**Table of mean nearest-neighbour distance, electron affinity, surface energy and band gap for films with (11-20) faces that contain arsenic**

The following mean nearest-neighbour distance, electron affinity, surface energy and band gap of 14 films with (11-20) faces that contain arsenic come from calculations I ran in GPAW 26.7.0 with PBEsol.

<table>
<tr><th>crystal</th><th>crystal structure</th><th>film</th><th>mean nearest-neighbour distance (Å)</th><th>electron affinity (eV)</th><th>surface energy (J/m²)</th><th>band gap (eV)</th></tr>
<tr><td>B3AsP2(11-20)</td><td>P3m1</td><td>9.8 Å</td><td>1.9441</td><td>5.1</td><td>1.944</td><td>0.35</td></tr>
<tr><td>Al3AsN2(11-20)</td><td>P3m1</td><td>6.5 Å</td><td>1.9467</td><td>4.1</td><td>0.689</td><td>0.48</td></tr>
<tr><td>AlGa2As3(11-20)</td><td>P3m1</td><td>10.0 Å</td><td>2.4478</td><td>4.4</td><td>0.736</td><td>0.68</td></tr>
<tr><td>Ga3AlAs4(11-20)</td><td>P3m1</td><td>6.0 Å</td><td>2.4441</td><td>4.6</td><td>0.678</td><td>0.82</td></tr>
<tr><td>Cd2AsCl(11-20)</td><td>R3m</td><td>8.8 Å</td><td>2.5445</td><td>4.4</td><td>0.149</td><td>0.85</td></tr>
<tr><td>Ga2AsP(11-20)</td><td>R3m</td><td>8.0 Å</td><td>2.3630</td><td>4.2</td><td>0.778</td><td>0.91</td></tr>
<tr><td>GaAlAs2(11-20)</td><td>P3m1</td><td>16.0 Å</td><td>2.4451</td><td>4.1</td><td>0.680</td><td>1.06</td></tr>
<tr><td>GaAs(11-20)</td><td>wurtzite</td><td>10.0 Å</td><td>2.4433</td><td>3.9</td><td>0.605</td><td>1.20</td></tr>
<tr><td>AlInAsP(11-20)</td><td>R3m</td><td>8.1 Å</td><td>2.4301</td><td>4.1</td><td>0.642</td><td>1.24</td></tr>
<tr><td>AlAs(11-20)</td><td>wurtzite</td><td>10.0 Å</td><td>2.4370</td><td>4.0</td><td>0.738</td><td>1.49</td></tr>
<tr><td>GaIn2As3(11-20)</td><td>P3m1</td><td>4.2 Å</td><td>2.5041</td><td>3.7</td><td>0.467</td><td>1.52</td></tr>
<tr><td>GaInAs2(11-20)</td><td>P3m1</td><td>4.1 Å</td><td>2.4589</td><td>3.7</td><td>0.453</td><td>1.70</td></tr>
<tr><td>Zn2AsI(11-20)</td><td>P3m1</td><td>6.2 Å</td><td>2.4356</td><td>3.6</td><td>0.292</td><td>1.78</td></tr>
<tr><td>CaBe2As2(11-20)</td><td>P-3m1</td><td>3.9 Å</td><td>2.3476</td><td>2.6</td><td>0.697</td><td>1.90</td></tr>
</table>

Crystals with a larger electron affinity mostly have a smaller band gap. Cd2AsCl(11-20) goes against this. Its electron affinity is larger than that of Al3AsN2(11-20) (4.4 eV against 4.1 eV), yet its band gap is larger (0.85 eV against 0.48 eV).